### Crystals of space group Cm that contain sulfur: effective electron mass, volume per atom, band gap and density

This table holds calculated effective electron mass, volume per atom, band gap and density for 15 crystals of space group Cm that contain sulfur. The method is PBEsol, and the program is SIESTA.

| crystal | electron mass (mₑ) | volume per atom (Å³) | band gap (eV) | density (g/cm³) |
|---|---|---|---|---|
| Mg6Te3SeS2 | 0.20 | 28.6 | 2.06 | 3.2 |
| Li4Sn2SO5 | 0.45 | 13.4 | 1.88 | 3.9 |
| Al3GaTe2S4 | 0.33 | 25.0 | 1.80 | 3.5 |
| Mg3ZnCd2Se3S3 | 0.16 | 24.7 | 1.72 | 3.9 |
| Mg5HgSe5S | 0.16 | 26.4 | 1.71 | 3.9 |
| Li4Sn2S5O | 0.41 | 20.1 | 1.57 | 3.0 |
| Mg5HgTe2Se3S | 0.16 | 28.6 | 1.50 | 4.1 |
| Mg5HgTe3Se2S | 0.15 | 29.6 | 1.47 | 4.2 |
| Mg5HgTeSe4S | 0.16 | 27.5 | 1.46 | 4.0 |
| Zn5CdSe2S4 | 0.13 | 21.6 | 1.45 | 4.7 |
| Zn6Te3SeS2 | 0.11 | 24.5 | 1.03 | 5.2 |
| Zn5CdTeSeS4 | 0.13 | 22.4 | 1.00 | 4.8 |
| Zn5CdTe2S4 | 0.12 | 23.3 | 0.76 | 4.9 |
| HfCu2HgSeS3 | 0.52 | 21.6 | 0.71 | 6.6 |
| Zn2Cd2HgSe4S | 0.06 | 25.7 | 0.46 | 5.8 |

The volume per atom is largest for Mg5HgTe3Se2S, at 29.6 Å³, and smallest for Li4Sn2SO5, at 13.4 Å³. In this table, effective electron mass and volume per atom show no clear relation. Averaged over the 6 crystals that contain magnesium, the volume per atom is 27.6 Å³. Over the remaining crystals it is 22.0 Å³.